## Elastic constant C33 and minimum optical phonon frequency of crystals that contain tantalum

For 13 crystals that contain tantalum, the elastic constant C33 and minimum optical phonon frequency were calculated with PBEsol in the unnamed code, and the table gathers the results.

| crystal | C33 (GPa) | min. optical phonon at Γ (cm⁻¹) |
|---|---|---|
| TaPtMo2 (P4_2/mmc) | 485 | 38.87 |
| HfTa3Al2C2 (P3m1) | 323 | 61.89 |
| NaTaO3 (R3c) | 236 | 65.34 |
| TiTa3Al2C2 (P3m1) | 326 | 68.50 |
| Ta3W2N5 (P-6m2) | 757 | 74.41 |
| Zr2Ta2VN5 (P-6m2) | 766 | 76.15 |
| Ti2Ta2VN5 (P-6m2) | 830 | 84.04 |
| TaAlPt2 (P4/mmm) | 274 | 84.88 |
| Ta4Cu3 (P6/mmm) | 407 | 84.91 |
| TaVWC2 (R3m) | 493 | 99.89 |
| TaCuW2 (P4mm) | 359 | 115.90 |
| TaVMoP3 (P3m1) | 436 | 148.30 |
| TiTa2VC4 (P4/mmm) | 723 | 152.08 |

Across the table, minimum optical phonon frequencies run from 38.87 cm⁻¹ for TaPtMo2 to 152.08 cm⁻¹ for TiTa2VC4. No clear link between elastic constant C33 and minimum optical phonon frequency emerges from these rows.